**Point defects in crystals that contain zirconium: maximum atomic spin moment and gap between filled and empty levels**

Table contents: maximum atomic spin moment and gap between filled and empty levels of 9 point defects in crystals that contain zirconium, from PBE calculations performed with CP2K 2026.2. Crystal structures were relaxed beforehand with r2SCAN.

| crystal | crystal structure | defect | max. spin moment of an atom (μB) | gap between filled and empty levels (eV) |
|---|---|---|---|---|
| Zr3TiO8 | I-42m | N-doped, cell of 24 atoms | 0.90 | 1.33 |
| Mg2ZrO4 | I-42d | 12.5% N | 0.89 | 0.94 |
| ZrTiO4 | C2/m | V-doped, cell of 36 atoms | 1.04 | 0.82 |
| Zr3Si3N8 | R3 | Ge-doped, cell of 28 atoms | 0.27 | 0.07 |
| Zr3N4 | I-43d | Zr vacancy, cell of 27 atoms | 0.60 | 0.04 |
| ZrTiPb2O6 | P4mm | Al-doped, cell of 30 atoms | 0.40 | 0.00 |
| ZrHf2TiO8 | I-4 | Sc-doped, cell of 24 atoms | 0.11 | 0.00 |
| ZrSiC2 | P3m1 | V-doped, cell of 32 atoms | 0.19 | 0.00 |
| BaZr2PbO6 | I4mm | Ba interstitial, cell of 31 atoms | 0.00 | 0.00 |

The maximum atomic spin moment ranges from 0.00 μB for the Ba interstitial in BaZr2PbO6 to 1.04 μB for V-doped ZrTiO4. In most cases the gap between filled and empty levels is larger where the maximum atomic spin moment is larger. V-doped ZrTiO4 deviates from this trend: its maximum atomic spin moment (1.04 μB) exceeds that of N-doped Zr3TiO8 (0.90 μB), yet its gap between filled and empty levels (0.82 eV) is smaller than that of N-doped Zr3TiO8 (1.33 eV).